For 17 crystals with the half-Heusler structure, the elastic constant C11 and volume per atom given below were calculated with r2SCAN, using VASP 6.6.1.

| crystal | C11 (GPa) | volume per atom (Å³) |
|---|---|---|
| InNiBi | 140 | 21.686 |
| MnPtSb | 154 | 19.960 |
| InNiSb | 155 | 20.081 |
| YNiBi | 180 | 22.426 |
| LuNiBi | 186 | 21.452 |
| NiPdSi | 187 | 14.253 |
| HfPdSi | 218 | 18.276 |
| HfPtGe | 232 | 19.182 |
| ZrNiSn | 256 | 19.056 |
| VNiSi | 262 | 13.471 |
| HfNiSn | 266 | 18.629 |
| ZrCoAs | 298 | 16.295 |
| VFeSb | 314 | 15.880 |
| NbCoGe | 343 | 15.170 |
| TaFeSb | 359 | 17.258 |
| NbCoSi | 366 | 14.598 |
| SnNF | 402 | 11.720 |

Where the elastic constant C11 is higher, the volume per atom is mostly smaller. HfNiSn departs from this tendency: its elastic constant C11 is higher than that of NiPdSi (266 GPa against 187 GPa), yet its volume per atom is larger (18.629 Å³ against 14.253 Å³). Although their elastic constant C11 is almost equal, 262 GPa for VNiSi and 266 GPa for HfNiSn, the two differ clearly in volume per atom: 13.471 Å³ against 18.629 Å³.